The numbers below are calculated, not measured. They give effective hole mass and volume per atom for 17 crystals of space group P-3m1 that contain oxygen, from r2SCAN runs in the unnamed plane-wave code.

```
crystal     hole mass (mₑ)  volume per atom (Å³)
Zn2NiO3              1.461                  9.50
ScAl2GaO6            0.899                  9.93
La2LuAl3O9           0.856                 10.50
La2YAl3O9            0.861                 10.58
AlGa2InO6            1.749                 10.62
Li2ScAlO4            1.109                 11.11
YGa2InO6             2.030                 11.93
Ti3SnPb2O9           0.450                 12.13
ScAlAg2O4            0.810                 12.38
LaAl2BiO6            1.999                 13.20
Mg3ZrSn2O9           1.697                 13.37
LaGa2BiO6            2.423                 13.82
Lu2Ge2O5             1.571                 14.36
V2In4O7              0.199                 17.39
HfSiO4               1.375                 22.21
HfGeO4               1.562                 25.02
HfSnO4               1.705                 29.36
```

There is no clear trend between volume per atom and effective hole mass in these crystals. YGa2InO6 and Ti3SnPb2O9 have nearly the same volume per atom, 11.93 Å³ and 12.13 Å³. Their effective hole masses differ clearly: 2.030 mₑ against 0.450 mₑ.

The calculations say nothing about whether each crystal can be made. Some of them exist only on paper.